The workflow computed lattice parameters a for 10 crystals of the CsCl type. It used PBEsol+D3(BJ)+ATM as the method and GPAW 26.7.0 as the program. The results are collected in the following table. Mean atomic masses are taken from the chemical formulas. They are not outputs of the calculations.

| crystal | mean atomic mass (u) | a (Å) |
|---|---|---|
| AlNi | 43 | 2.843 |
| TiNi | 53 | 2.945 |
| MnRh | 79 | 2.978 |
| TiPd | 77 | 3.105 |
| AlRh | 65 | 2.958 |
| TaRu | 141 | 3.121 |
| AlRu | 64 | 2.958 |
| AlPt | 111 | 3.039 |
| AlIr | 110 | 2.970 |
| RbAu | 141 | 3.909 |

As a rule, the lattice parameter a is larger in crystals whose mean atomic mass is higher. Compare AlIr with TiPd. The mean atomic mass is 110 u for AlIr and 77 u for TiPd, so it is higher for AlIr. The lattice parameter a is 2.970 Å for AlIr and 3.105 Å for TiPd, which is smaller for AlIr. Averaged over the 5 crystals that contain aluminium, the lattice parameter a is 2.954 Å. Averaged over the others, it is 3.212 Å.